**Crystals that contain tin: calculated band gap and effective electron mass**

Using PBEsol in SIESTA 5.4.2, we calculated the band gap and effective electron mass of 6 crystals that contain tin, which the table below summarizes.

| crystal | band gap (eV) | electron mass (mₑ) |
|---|---|---|
| Hf2SiSnO8 (I-4m2) | 3.481 | 0.55 |
| Hf3SnO8 (P4/mmm) | 1.544 | 0.34 |
| SnSiO4 (P6_3mc) | 2.597 | 0.51 |
| Sr2HfSnO6 (P4/m) | 3.350 | 0.45 |
| ZrSnPb2O6 (P4/mmm) | 2.264 | 0.28 |
| SnC (P3m1) | 1.111 | 0.10 |

Crystals with a larger band gap tend to have a larger effective electron mass as well. Sr2HfSnO6 departs from this trend. Its band gap is larger than that of SnSiO4 (3.350 eV against 2.597 eV), yet its effective electron mass is smaller (0.45 mₑ against 0.51 mₑ). Separating the 3 crystals that contain hafnium from the rest gives a mean band gap of 2.792 eV for this group and 1.991 eV for the remainder. The largest band gap in the set belongs to Hf2SiSnO8, at 3.481 eV, while SnC has the smallest band gap, at 1.111 eV.